Crystals of space group P-3m1 that contain selenium and their lattice parameter a and effective electron mass

In this section we compare 12 crystals of space group P-3m1 that contain selenium. With PBE+D3(BJ) in VASP 6.6.1, we calculate their lattice parameter a and effective electron mass, which the table lists.

| crystal | a (Å) | electron mass (mₑ) |
|---|---|---|
| Mo2SeS3 | 3.18 | 0.680 |
| WMoSe2S2 | 3.21 | 0.640 |
| W2Se3S | 3.25 | 0.507 |
| Mo2TeSe3 | 3.33 | 0.664 |
| W2TeSe3 | 3.33 | 0.492 |
| Al4SeS3 | 3.59 | 0.541 |
| Al2SeS2 | 3.64 | 0.246 |
| Zr5Se2S8 | 3.66 | 0.558 |
| Sn5Se2S8 | 3.70 | 0.374 |
| Sn3Se2S4 | 3.73 | 0.342 |
| In2SeS | 3.96 | 0.103 |
| In4Se3S | 3.99 | 0.085 |

Crystals with a larger effective electron mass tend to have a smaller lattice parameter a. Zr5Se2S8 does not follow this trend. Its effective electron mass is larger than that of W2TeSe3 (0.558 mₑ against 0.492 mₑ), but its lattice parameter a is larger (3.66 Å against 3.33 Å). At 0.680 mₑ, the effective electron mass of Mo2SeS3 is the largest effective electron mass in the table. The smallest effective electron mass belongs to In4Se3S, with 0.085 mₑ. Taking the 3 crystals that contain molybdenum as one group, we obtain a mean effective electron mass of 0.661 mₑ. The other crystals give 0.361 mₑ.